Below are 7 crystals of space group P2/m that contain cobalt with their lattice parameter c and formation energy, as calculated using SIESTA with PBEsol. No calculation is behind the mean atomic mass. It is fixed by the formula.

```
crystal,c (Å),mean atomic mass (u),formation energy (eV/atom)
Nb4Co7Cu,6.671,70.6,-0.158
FeCo2Pt,4.439,92.2,-0.032
In6CoCu2Au3,5.534,122.2,-0.017
FeCo2Pd,4.419,70.0,0.071
Al5Co,6.493,32.3,-0.135
In6Co2CuAu3,5.519,121.8,0.015
Co2CuPtO4,6.063,55.1,-1.005
```

Crystals with a larger lattice parameter c mostly have a lower formation energy, though not in every case. Against the tendency, Nb4Co7Cu shows a larger lattice parameter c than Co2CuPtO4 (6.671 Å vs. 6.063 Å), while its formation energy is higher (-0.158 eV/atom vs. -1.005 eV/atom). At the top of the lattice parameter c range sits Nb4Co7Cu with 6.671 Å. At the bottom is FeCo2Pd with 4.419 Å. Averaged over the 4 crystals that contain copper, the lattice parameter c is 5.947 Å, against 5.117 Å for the rest.